## Mean nearest-neighbour distance, energy above the bulk and band gap for a set of sheets that contain sulfur

This table covers 10 sheets that contain sulfur. The mean nearest-neighbour distance, energy above the bulk and band gap shown for each were calculated with r2SCAN+D3(BJ), with the unnamed code as the code.

```
crystal	form	mean nearest-neighbour distance (Å)	energy above the bulk (J/m²)	band gap (eV)
Ga4In2SeS5	2 layers	2.389	0.28	2.0
W2Mo3Se7S3	single layer	2.466	0.44	1.7
GaInS2	3 layers	2.429	0.28	1.5
ZrHf2Se4S2	single layer	2.600	0.33	1.1
Sn3Se5S	2 layers	2.664	0.30	1.1
As2Te2S	2 layers	2.752	0.36	1.0
ZrHf2Te2S4	single layer	2.617	0.29	0.8
TiS5	3 layers	2.250	0.32	0.0
NbS2	4 layers	2.473	0.46	0.0
TaS2	3 layers	2.465	0.48	0.0
```

For the mean nearest-neighbour distance, the range runs from 2.250 Å for TiS5 up to 2.752 Å for As2Te2S. Comparing the mean nearest-neighbour distance with the energy above the bulk across the table shows no clear pattern.